**Crystals of space group Amm2 that contain antimony compared by band gap, volume per atom and lattice parameter c**

Listed below are 7 crystals of space group Amm2 that contain antimony together with their band gap, volume per atom and lattice parameter c, as calculated in the unnamed plane-wave code at the r2SCAN+D3(BJ)-ATM level.

| crystal | band gap (eV) | volume per atom (Å³) | c (Å) |
|---|---|---|---|
| In8Ge2Sb4SeS | 0.000 | 31.58 | 12.66 |
| Ga3InSb3As | 0.000 | 28.55 | 12.23 |
| GaIn3SbAs3 | 0.000 | 28.35 | 12.21 |
| In4SbAs2P | 0.000 | 29.09 | 12.30 |
| Ga4SbAs2P | 0.233 | 23.33 | 11.42 |
| AlGa2InSb4 | 0.476 | 30.16 | 12.47 |
| Al4SbAs2P | 1.051 | 23.57 | 11.46 |

The order by lattice parameter c and the order by volume per atom are identical for every crystal in the table. For the lattice parameter c, the extremes are In8Ge2Sb4SeS (12.66 Å) and Ga4SbAs2P (11.42 Å), the former being the largest and the latter the smallest.